**Substitution energy and change in volume per atom of silver-doped crystals: Calculated Values**

For 18 silver-doped crystals, the substitution energy and change in volume per atom were calculated with PBEsol using VASP, and the table gives the results.

| crystal | crystal structure | defect | substitution energy (eV) | change in volume (%) |
|---|---|---|---|---|
| LaOs4As12 | Im-3 | Ag-doped, cell of 34 atoms | 1.282 | 1.243 |
| MgZnCd4S6 | P3m1 | Ag-doped, cell of 48 atoms | 1.913 | -0.517 |
| TiSiO4 | Cmmm | Ag-doped, cell of 24 atoms | 9.222 | 4.861 |
| RbNaH2O2 | Pm | Ag-doped, cell of 36 atoms | 1.891 | -5.211 |
| Mg5Au | R32 | Ag-doped, cell of 24 atoms | 0.794 | 0.790 |
| Zn2BeCd3S6 | P3m1 | Ag-doped, cell of 36 atoms | 1.643 | -1.011 |
| ZnS | R3m | Ag-doped, cell of 32 atoms | 2.277 | 0.795 |
| NiPd2PtSi2 | P-4m2 | Ag-doped, cell of 24 atoms | 1.746 | 0.870 |
| Zr3Au | Pm-3n | Ag-doped, cell of 32 atoms | 1.352 | 0.229 |
| Ca2ZnP2 | I4/mmm | Ag-doped, cell of 25 atoms | 3.373 | -2.579 |
| CuPt | R-3m | Ag-doped, cell of 32 atoms | 0.707 | 0.323 |
| ZnCd3Se4 | P-43m | Ag-doped, cell of 32 atoms | 1.814 | 0.703 |
| RuB2 | Pmmn | Ag-doped, cell of 48 atoms | 4.539 | 0.843 |
| NiCu | P4/mmm | Ag-doped, cell of 32 atoms | 0.454 | 1.901 |
| CuSe2 | Pnnm | Ag-doped, cell of 24 atoms | 0.300 | 2.249 |
| PdSi | Pnma | Ag-doped, cell of 32 atoms | 1.965 | 0.776 |
| In2CdSe4 | P-42m | Ag-doped, cell of 28 atoms | 1.718 | -0.773 |
| MgCuO2 | P2_1/m | Ag-doped, cell of 32 atoms | 1.011 | 1.662 |

Across the table, the change in volume per atom says little about the substitution energy. The substitution energy ranges from 0.300 eV for Ag-doped CuSe2 to 9.222 eV for Ag-doped TiSiO4. The energies describe neutral defects, with atoms exchanged with the pure elements.